The table lists minimum direct gap, electron affinity and ionisation energy for 16 films with (11-20) faces. All values were calculated with HSE06 in VASP. Geometries were not relaxed here. They were taken from a relaxation with r2SCAN.

| crystal | crystal structure | film | minimum direct gap (eV) | electron affinity (eV) | ionisation energy (eV) |
|---|---|---|---|---|---|
| MgO(11-20) | wurtzite | 13.2 Å | 4.69 | 2.041 | 6.74 |
| Mg2SeS(11-20) | – | 8 Å, S at the surface | 4.07 | 2.904 | 6.98 |
| TiSiC2(11-20) | P3m1 | 8.1 Å | 1.85 | 2.917 | 4.71 |
| AlIn2P2N(11-20) | P3m1 | 3.8 Å | 2.84 | 3.383 | 6.15 |
| Sn3TeSeS(11-20) | P3m1 | 4.2 Å | 1.88 | 3.437 | 5.09 |
| Al4GaSb2As3(11-20) | R3m | 4.2 Å | 2.50 | 3.464 | 5.84 |
| MgHg2Te2S(11-20) | P3m1 | 4.5 Å | 2.50 | 3.501 | 6.00 |
| CdHgSeS(11-20) | P3m1 | 4.2 Å | 2.72 | 3.634 | 6.35 |
| In2SbAs(11-20) | P3m1 | 8.9 Å | 1.52 | 3.750 | 5.27 |
| GaIn4As5(11-20) | R3m | 8.5 Å | 1.53 | 3.776 | 5.31 |
| Si(11-20) | R-3 | 16.4 Å, H-capped | 0.81 | 3.853 | 4.66 |
| Al3Ga2Sb4P(11-20) | R3m | 8.5 Å | 1.82 | 3.855 | 5.25 |
| HgCdTe2(11-20) | P3m1 | 9.2 Å | 1.82 | 3.880 | 5.70 |
| KSn2AsBr2(11-20) | P-6m2 | 6.3 Å | 0.74 | 4.030 | 4.68 |
| AlGa2SbAs2(11-20) | P3m1 | 10.3 Å | 1.58 | 4.035 | 5.27 |
| La2ZnNiO6(11-20) | R-3 | 8.2 Å | 1.77 | 5.394 | 7.03 |

- There is a tendency here. Crystals with a larger electron affinity usually have a smaller minimum direct gap.
- Compare CdHgSeS(11-20) with TiSiC2(11-20). CdHgSeS(11-20) has the larger electron affinity (3.634 eV against 2.917 eV), but its minimum direct gap is larger (2.72 eV against 1.85 eV).
- Mean minimum direct gap: 3.75 eV for the 3 crystals that contain magnesium, 1.80 eV for the rest.